For 8 crystals of space group R3, the elastic constant C13 and elastic constant C11 were calculated with MACE-MPA-0 using MACE 0.3.16 and are given below. It cannot be concluded from these calculations that all of the crystals can be made. Some exist only on paper.

```
crystal         C13 (GPa)  C11 (GPa)
Y2AlInO6            94.88      276.2
Mg2Zn2GeSn3O12      83.48      281.4
Na3LiNb2Sb2O12      77.95      242.7
InCuGe2O6           71.93      285.5
ZrAg2WS6            40.28       85.2
Mn2BiSbO6           37.92      108.8
GaIn6As7            32.20       89.2
Na3AsH6O7           25.80       65.4
```

- In most cases, the elastic constant C13 is higher where the elastic constant C11 is higher.
- An exception is formed by InCuGe2O6 and Y2AlInO6: InCuGe2O6 has the higher elastic constant C11 (285.5 GPa against 276.2 GPa), yet its elastic constant C13 is lower (71.93 GPa against 94.88 GPa).
- Among the crystals listed, InCuGe2O6 has the highest elastic constant C11, at 285.5 GPa, and Na3AsH6O7 the lowest, at 65.4 GPa.